The table below lists 7 crystals that contain oxygen with their volume per atom and band gap. All values were calculated with PBEsol in SIESTA 5.4.2.

\begin{tabular}{lrr}
\hline
crystal & volume per atom (Å³) & band gap (eV) \\
\hline
Ba2LaCu3O7 (Pmmm) & 13.6 & 0.000 \\
Hg2O (Pn-3m) & 21.6 & 0.000 \\
Ga2CuAgO4 (P-6m2) & 11.6 & 0.395 \\
MgCdO2 (P-4m2) & 14.0 & 1.004 \\
HfSiGeSnO8 (Imm2) & 10.7 & 1.591 \\
Zr2HfSiO8 (C2/m) & 11.3 & 2.439 \\
CO2 (P4\_12\_12) & 7.5 & 6.329 \\
\hline
\end{tabular}

In most cases, the crystal with the larger band gap has the smaller volume per atom. An exception: MgCdO2 has a band gap of 1.004 eV and Ba2LaCu3O7 one of 0.000 eV, so the band gap of MgCdO2 is larger. Even so, the volume per atom of MgCdO2 (14.0 Å³) is larger than that of Ba2LaCu3O7 (13.6 Å³).

Not all of these crystals may be possible to make, and calculations of this kind can't tell us which. Some exist only on paper.